Calculated minimum optical phonon frequency, band gap and formation energy of crystals that contain oxygen

The table lists minimum optical phonon frequency, band gap and formation energy for 9 crystals that contain oxygen, calculated with PBE in GPAW 26.7.0.

| crystal | structure | min. optical phonon at Γ (cm⁻¹) | band gap (eV) | formation energy (eV/atom) |
|---|---|---|---|---|
| Tl2O3 | R-3c | 68.41 | 0.0 | -0.6366 |
| PbTiO3 | Amm2 | 54.18 | 2.2 | -2.2771 |
| MgTaNbO6 | P4_2nm | -60.53 | 2.5 | -2.7832 |
| SrZrO3 | cubic perovskite | -66.74 | 3.3 | -3.2619 |
| Sc2SO2 | I4/mmm | -91.46 | 1.7 | -2.8873 |
| TaFePb2O6 | Fm-3m | -132.74 | 0.3 | -1.7080 |
| Ca2ZrSnO6 | P4/mmm | -147.16 | 2.6 | -2.6128 |
| ScTaGe2O6 | Fm-3m | -255.48 | 1.6 | -1.9724 |
| Cs2TaNbO6 | Fm-3m | -328.39 | 1.6 | -2.2973 |

Tl2O3 has the highest minimum optical phonon frequency, at 68.41 cm⁻¹. Cs2TaNbO6 has the lowest, at -328.39 cm⁻¹. In this table, formation energy and minimum optical phonon frequency appear unrelated. The 4 crystals that contain tantalum have a mean minimum optical phonon frequency of -194.28 cm⁻¹. For the others the mean is -36.55 cm⁻¹. Band gaps calculated with PBE are usually smaller than measured ones. In the phonon table, negative frequencies stand for imaginary ones. An imaginary frequency means that the structure is not stable in this form.